For 12 crystals that contain indium, the density and maximum zone-centre phonon frequency without LO shift given here come from MACE-MPA-0 calculations run in MACE. The calculations cover crystals that may never have been made. They do not show which of them can be prepared.

```
crystal       structure  density (g/cm³)  max. phonon at Γ, no LO shift (cm⁻¹)
Ba3In2Se3O3        Imm2            5.329                                 573.1
AlIn2BSbAs3          Cm            5.026                                 438.7
Zr2InB         P6_3/mmc            6.630                                 419.6
AlIn3SbP3           R3m            4.493                                 363.2
AlGaIn2S6            R3            4.227                                 330.9
In6As5P            P3m1            5.190                                 304.3
Gd3InN            Pm-3m            8.612                                 277.3
AlGa2InBi3As         Cm            6.403                                 255.1
Sc2GaIn2Sb5        Imm2            4.762                                 187.2
InAu4Sb           F-43m           13.322                                 176.0
Na2InSn        P6_3/mmc            3.938                                 156.6
In2ICl           P4/mmm            4.108                                  70.6
```

The density ranges from 3.938 g/cm³ for Na2InSn to 13.322 g/cm³ for InAu4Sb. Sorting by maximum zone-centre phonon frequency without LO shift does not bring the densities into any clear order.